**Point defects in crystals that contain iodine: defect formation energy, maximum shift of a host atom and outward shift of the neighbours**

For 7 point defects in crystals that contain iodine I give here the defect formation energy, maximum shift of a host atom and outward shift of the neighbours. The values come from my own calculations with PET-MAD-S 1.6, run in UPET.

```
crystal      crystal structure                                      defect  defect formation energy (eV)  max. shift of a host atom (Å)  mean outward shift of neighbours (Å)
La2Al2I               P6_3/mmc                 I vacancy, cell of 39 atoms                         4.109                          0.044                                   0.0
ScCu2IN2                 P-6m2                Sc vacancy, cell of 23 atoms                         4.813                          0.559                                   0.2
CuI                zinc blende                Cu vacancy, cell of 31 atoms                        −0.601                          0.053                                   0.0
SrI2                  fluorite                Sr vacancy, cell of 23 atoms                         6.988                          0.100                                   0.1
Ca2MgCdI2N2               Cmm2         Mg-on-Cd antisite, cell of 32 atoms                        −1.315                          0.173                                  −0.2
MgCuPI                    Pmm2          Cu-on-P antisite, cell of 32 atoms                         1.571                          1.504                                   0.1
Au2S3I                    R-3m  Au vacancy (6-fold site), cell of 23 atoms                        −0.268                          2.891                                  −0.3
```

The maximum shift of a host atom ranges from 0.044 Å for the I vacancy in La2Al2I to 2.891 Å for the Au vacancy in Au2S3I. Knowing the maximum shift of a host atom of a crystal in this table tells little about its defect formation energy. The defect energies are for neutral defects, with atoms exchanged with the pure elements.